# Point defects in crystals that contain antimony: maximum shift of a host atom and maximum gap near the Fermi level

Here are 8 point defects in crystals that contain antimony with their maximum shift of a host atom and maximum gap near the Fermi level, all calculated with r2SCAN in VASP 6.6.1.

```
crystal      crystal structure                                                defect  max. shift of a host atom (Å)  max. gap near the Fermi level (eV)
Ga3InSb4                 P-4m2                     In interstitial, cell of 33 atoms                           2.61                                0.29
Ga6Sb3As2P                  Pm                      P interstitial, cell of 25 atoms                           1.05                                0.40
BiSbO4                    C2/c                   Bi-on-Sb antisite, cell of 36 atoms                           0.13                                2.54
InBSbP                     R3m                           B vacancy, cell of 27 atoms                           0.47                                0.42
Al4SbAs3                  Pmm2                     Sb interstitial, cell of 33 atoms                           1.50                                0.21
Al3InSb2AsP               Pmm2                    In-on-P antisite, cell of 32 atoms                           0.34                                0.37
Al2SbAs                    R3m  Al vacancy (next to 1 As and 3 Sb), cell of 27 atoms                           0.36                                0.50
Na3Sb                 P6_3/mmc           Na vacancy (11-fold site), cell of 23 atoms                           0.31                                1.04
```

The Bi-on-Sb antisite in BiSbO4 has the largest maximum gap near the Fermi level in the table, 2.54 eV, and the Sb interstitial in Al4SbAs3 the smallest, 0.21 eV. I see a tendency for the maximum shift of a host atom to be smaller in crystals whose maximum gap near the Fermi level is larger. Compare the B vacancy in InBSbP with the In-on-P antisite in Al3InSb2AsP. The maximum gap near the Fermi level is 0.42 eV for the B vacancy in InBSbP and 0.37 eV for the In-on-P antisite in Al3InSb2AsP. The maximum shift of a host atom is 0.47 Å and 0.34 Å. So the B vacancy in InBSbP has the larger maximum gap near the Fermi level and yet the larger maximum shift of a host atom. Averaged over the crystals that contain arsenic, 4 in all, the maximum gap near the Fermi level is 0.37 eV. For the rest it is 1.07 eV.